Computed with AM05 (Elk 10.4.9): minimum direct gaps for 12 crystals of two elements. The crystal structures used here were relaxed with r2SCAN first. The mean atomic mass is not a computed result, it follows from the formula.

| crystal | structure | mean atomic mass (u) | minimum direct gap (eV) |
|---|---|---|---|
| PbTe | rock salt | 167.4 | 0.786 |
| PbSe | rock salt | 143.1 | 0.359 |
| CdSe | zinc blende | 95.7 | 0.528 |
| CdSe | wurtzite | 95.7 | 0.579 |
| CuI | zinc blende | 95.2 | 1.168 |
| CuBr | zinc blende | 71.7 | 0.493 |
| CeO2 | fluorite | 57.4 | 2.024 |
| CuCl | zinc blende | 49.5 | 0.617 |
| GaN | zinc blende | 41.9 | 1.806 |
| AlP | P4_2/mnm | 29.0 | 1.800 |
| CaO | rock salt | 28.0 | 3.975 |
| MgO | rock salt | 20.2 | 4.836 |

The mean atomic mass and the minimum direct gap tend to move in opposite directions: higher mean atomic mass, smaller minimum direct gap. An exception: PbTe has a higher mean atomic mass than CuBr (167.4 u, 71.7 u), and still its minimum direct gap is larger (0.786 eV, 0.493 eV). At 4.836 eV, the minimum direct gap of MgO is the largest here. The minimum direct gap of PbSe, 0.359 eV, is the smallest. Split the table: the 3 crystals that contain oxygen average 3.612 eV in minimum direct gap, the others 0.904 eV. In the series CuCl 0.617 eV, CuBr 0.493 eV, CuI 1.168 eV, the minimum direct gap neither rises nor falls all the way.